This exercise uses calculated data for 15 crystals with the Heusler structure. The table gives density of states near the Fermi level, formation energy, lattice parameter a and Fermi velocity, obtained with PBEsol in SIESTA.

| crystal | DOS within 0.2 eV of the Fermi level (states/eV per atom) | formation energy (eV/atom) | a (Å) | mean Fermi velocity (×10⁵ m/s) |
|---|---|---|---|---|
| AlFe2Mo | 0.9 | -0.193 | 5.79 | 1.88 |
| ScAuPb2 | 0.8 | -0.069 | 7.20 | 5.00 |
| TiZnPt2 | 0.7 | -0.821 | 6.17 | 4.69 |
| Lu2MgIn | 0.7 | -0.284 | 7.26 | 3.74 |
| ScAg2Au | 0.6 | -0.342 | 6.54 | 5.53 |
| LiIn2Ru | 0.5 | -0.139 | 6.46 | 6.38 |
| ZnNi2Ge | 0.5 | -0.308 | 5.73 | 6.18 |
| YInAu2 | 0.4 | -0.757 | 6.88 | 8.37 |
| HfGaAu2 | 0.3 | -0.437 | 6.54 | 8.11 |
| LiRh2Sn | 0.3 | -0.509 | 6.16 | 7.06 |
| HfInAu2 | 0.3 | -0.429 | 6.68 | 8.06 |
| HfAlAu2 | 0.3 | -0.559 | 6.53 | 8.02 |
| Li2AgSb | 0.3 | -0.428 | 6.47 | 6.58 |
| TiFe2Sn | 0.3 | -0.287 | 5.98 | 1.57 |
| Al2NiAg | 0.2 | -0.285 | 6.05 | 10.48 |

The largest lattice parameter a in the table belongs to Lu2MgIn, at 7.26 Å. The smallest belongs to ZnNi2Ge, at 5.73 Å. Sorting by the Fermi velocity does not put the lattice parameter a in any clear order. The two quantities appear unrelated here.